### Table of distance to the site's neighbours and change in volume per atom for point defects in crystals that contain barium

Calculated values of distance to the site's neighbours and change in volume per atom are given for 7 point defects in crystals that contain barium. All calculations were carried out in LAMMPS at the rigid-ion Morse level.

| crystal | crystal structure | defect | mean distance to neighbours (Å) | change in volume (%) |
|---|---|---|---|---|
| Ba4Zr3O10 | I4/mmm | Ca-doped, cell of 34 atoms | 2.86 | −1.220 |
| BaO | rock salt | Sr-doped, cell of 32 atoms | 2.66 | −1.150 |
| Ba2ZrSnO6 | P4/mmm | Sr-doped, cell of 30 atoms | 2.92 | −0.533 |
| Ba2ZrTiO6 | Fm-3m | Sr-doped, cell of 40 atoms | 2.87 | −0.516 |
| BaTiO3 | cubic perovskite | Zr-doped, cell of 40 atoms | 2.10 | 1.829 |
| BaSr2Ti3O9 | P-3m1 | Zr-doped, cell of 30 atoms | 2.08 | 2.843 |
| BaAl2Si2O8 | P-3 | Sn-doped, cell of 39 atoms | 1.89 | 3.137 |

In general, the change in volume per atom is smaller where the distance to the site's neighbours is larger. A counterexample is Sr-doped Ba2ZrSnO6, whose distance to the site's neighbours (2.92 Å) is larger than that of Ca-doped Ba4Zr3O10 (2.86 Å) but whose change in volume per atom (−0.533 %) is larger than the value for Ca-doped Ba4Zr3O10 (−1.220 %). The smallest change in volume per atom was calculated for Ca-doped Ba4Zr3O10, −1.220 %, whereas Sn-doped BaAl2Si2O8 reaches the largest change in volume per atom in the set, 3.137 %. Separating the 3 crystals that contain zirconium from the others gives mean changes in volume per atom of −0.756 % and 1.665 %, respectively.